The minimum direct gap and ionisation energy of films that contain barium

The values in the table below are the minimum direct gap and ionisation energy of 9 films that contain barium, calculated with PBE0@PBE using GPAW. I should add that the structures used here had already been relaxed with r2SCAN.

```
crystal           crystal structure    film  minimum direct gap (eV)  ionisation energy (eV)
BaCdAsF(100)                 P4/nmm   8.8 Å                     2.19                     4.2
Ba2YTaO6(110)                 Fm-3m   8.9 Å                     4.45                     6.9
BaBr2(001)                     Pnma  14.8 Å                     6.32                     7.5
Ba2TlPCl2(11-20)              P-6m2   6.6 Å                     1.51                     3.4
BaCd2P2(10-11)                P-3m1   3.4 Å                     2.43                     4.6
CsBaI3(010)                    Pnma   5.2 Å                     5.75                     7.5
BaClF(100)                   P4/nmm   4.3 Å                     7.58                     8.6
BaSe(001)                 rock salt   6.7 Å                     3.75                     5.2
BaZrO3(100)                  I4/mcm   9.0 Å                     6.12                     7.4
```

The ionisation energy follows the minimum direct gap fairly well, in the sense that crystals whose minimum direct gap is larger mostly have a higher ionisation energy too. An example that does not follow the pattern is BaZrO3(100), whose minimum direct gap of 6.12 eV exceeds the 5.75 eV of CsBaI3(010), while the ionisation energy of BaZrO3(100) (7.4 eV) is lower than that of CsBaI3(010) (7.5 eV). The ionisation energy ranges from 3.4 eV for Ba2TlPCl2(11-20) up to 8.6 eV for BaClF(100).